### Net spin moment per atom and effective electron mass of crystals that contain manganese

This table shows the net spin moment per atom and effective electron mass of 9 crystals that contain manganese. None of the values is measured: all were calculated in VASP 6.6.1 with PBEsol.

```
crystal,net moment per atom (μB),electron mass (mₑ)
Na3MnPCO7 (P2_1/m),0.4,0.53
MgMnO3 (R-3),0.0,4.54
KMnTlF4 (I4mm),0.7,0.65
MnNiO3 (R-3),0.2,2.78
MnNi3F8 (P2/m),0.2,2.31
TiMnCr2O6 (R3),0.1,1.70
MnCdCu2Cl6 (R3),0.5,0.60
MnAg2GeS4 (I-42m),0.6,0.14
MgMnCd2S4 (Pm),0.6,0.15
```

The net spin moment per atom and the effective electron mass tend to move in opposite directions: where the net spin moment per atom is larger, the effective electron mass is mostly smaller. An exception is KMnTlF4. Its net spin moment per atom (0.7 μB) is larger than that of Na3MnPCO7 (0.4 μB), while its effective electron mass (0.65 mₑ) is larger than that of Na3MnPCO7 (0.53 mₑ). Among the crystals in the table, KMnTlF4 has the largest net spin moment per atom (0.7 μB), and MgMnO3 has the smallest net spin moment per atom (0.0 μB). On average, the net spin moment per atom is 0.2 μB for the 4 crystals that contain oxygen and 0.5 μB for the rest.